Below are the mean nearest-neighbour distance, formation energy and density of 12 crystals that contain tantalum. The calculations used MACE-MPA-0 as implemented in MACE.

| crystal | mean nearest-neighbour distance (Å) | formation energy (eV/atom) | density (g/cm³) |
|---|---|---|---|
| TaO (rock salt) | 2.230 | −1.31 | 14.746 |
| TaNb2AlCN3 (Pmm2) | 2.148 | −0.77 | 8.707 |
| Ta3NbO10 (P1) | 1.900 | −2.95 | 7.565 |
| TiTaO4 (I-4m2) | 2.008 | −3.04 | 6.461 |
| Ta2GeSnO8 (I-4) | 1.938 | −2.30 | 8.217 |
| TaNb2N5 (Cmc2_1) | 2.013 | −0.92 | 6.918 |
| ZrTa2Ge3 (P-3m1) | 2.638 | −0.23 | 9.971 |
| Ta3NbC4 (P4/mmm) | 2.225 | −0.62 | 12.619 |
| TaNb3N4 (Pm) | 2.044 | −0.83 | 8.395 |
| TaNbAl2O8 (I-4m2) | 1.799 | −2.91 | 5.730 |
| Sc2Ta2GaAs (F222) | 2.713 | −0.42 | 9.201 |
| TaFeB (P-62m) | 2.274 | −0.61 | 12.494 |

Of all entries, ZrTa2Ge3 has the highest formation energy (−0.23 eV/atom) and TiTaO4 the lowest formation energy (−3.04 eV/atom). The formation energy and the mean nearest-neighbour distance tend to rise together: a higher formation energy usually comes with a larger mean nearest-neighbour distance. TaNb2AlCN3 and TaO run counter to this tendency. The formation energy of TaNb2AlCN3 (−0.77 eV/atom) exceeds that of TaO (−1.31 eV/atom), whereas the mean nearest-neighbour distance of TaNb2AlCN3 (2.148 Å) is smaller than that of TaO (2.230 Å). Likewise, the mean nearest-neighbour distance of TaNbAl2O8 is smaller than that of TiTaO4 (1.799 Å against 2.008 Å), even though TaNbAl2O8 has the higher formation energy, −2.91 eV/atom against −3.04 eV/atom. Averaged over the 5 crystals that contain oxygen, the formation energy is −2.50 eV/atom. For the rest it is −0.63 eV/atom.